For 13 crystals that contain gallium we list here the band gaps, which were obtained from calculations with vdW-DF-cx, carried out in Quantum ESPRESSO 7.5. Before these calculations were made, the structures had been relaxed with a different method, r2SCAN. Of the quantities in the table, only the mean atomic mass is not a calculated result, being given by the formula of each crystal.

```
crystal              band gap (eV)  mean atomic mass (u)
Ga2CuAuSe4 (I-4)               0.0                    89
GaIn2As3 (P3m1)                0.0                    87
GaRh (CsCl type)               0.0                    86
AlGaRh2 (Heusler)              0.0                    76
GaAuSnS4 (I-4)                 0.9                    73
GaAgSnS4 (I-4)                 1.4                    61
Al3Ga3SbAs3P2 (Cm)             0.7                    58
Al2GaAs3 (P3m1)                1.1                    58
Y2GaIn3N6 (Cm)                 0.8                    56
GaAgO2 (R-3m)                  0.7                    52
NaGaSnS4 (I-4)                 2.4                    49
LiGaSnS4 (I-4)                 2.2                    46
Sc4AlGaIn2N8 (Fmm2)            1.4                    39
```

A mean band gap of 1.7 eV is found for the 4 crystals that contain sulfur, and of 0.5 eV for the rest. The band gap broadly moves against the mean atomic mass, so that crystals whose mean atomic mass is higher tend to have a band gap that is smaller. A departure from this tendency is seen for GaAgSnS4 and GaAgO2. Of the two, GaAgSnS4 has the higher mean atomic mass, 61 u compared with 52 u, whereas its band gap, 1.4 eV, is larger than the 0.7 eV of GaAgO2. GaAuSnS4 and Al3Ga3SbAs3P2 form another such case. The mean atomic mass of GaAuSnS4 (73 u) is higher than that of Al3Ga3SbAs3P2 (58 u), and still the band gap of GaAuSnS4 is larger, at 0.9 eV compared with 0.7 eV.